## Volume per atom, maximum zone-centre phonon frequency without LO shift and minimum direct gap in a set of crystals with the zinc-blende structure

Using vdW-DF-C09 in SIESTA 5.4.2, the volume per atom, maximum zone-centre phonon frequency without LO shift and minimum direct gap were calculated for 7 crystals with the zinc-blende structure, and these values make up the table below. The column for mean atomic mass follows from the formula alone and is therefore not a calculated result.

| crystal | volume per atom (Å³) | mean atomic mass (u) | max. phonon at Γ, no LO shift (cm⁻¹) | minimum direct gap (eV) |
|---|---|---|---|---|
| AlN | 10.62 | 20.5 | 650.5 | 4.180 |
| GaN | 11.58 | 41.9 | 541.0 | 1.673 |
| GaP | 20.73 | 50.3 | 356.6 | 1.721 |
| GaAs | 23.26 | 72.3 | 267.7 | 0.254 |
| AlAs | 23.27 | 51.0 | 360.1 | 1.979 |
| CdSe | 28.82 | 95.7 | 180.6 | 0.589 |
| AlSb | 29.78 | 74.4 | 318.9 | 1.480 |

In most cases, the crystals with a higher mean atomic mass are also the ones whose volume per atom is larger, so the two properties tend to rise together. Not all crystals fit this pattern, as the case of GaAs and AlAs shows: the mean atomic mass of GaAs is higher (72.3 u against 51.0 u), while its volume per atom is smaller (23.26 Å³ against 23.27 Å³). The two ends of the range of volume per atom are AlSb, with the largest volume per atom of 29.78 Å³, and AlN, with the smallest volume per atom of 10.62 Å³.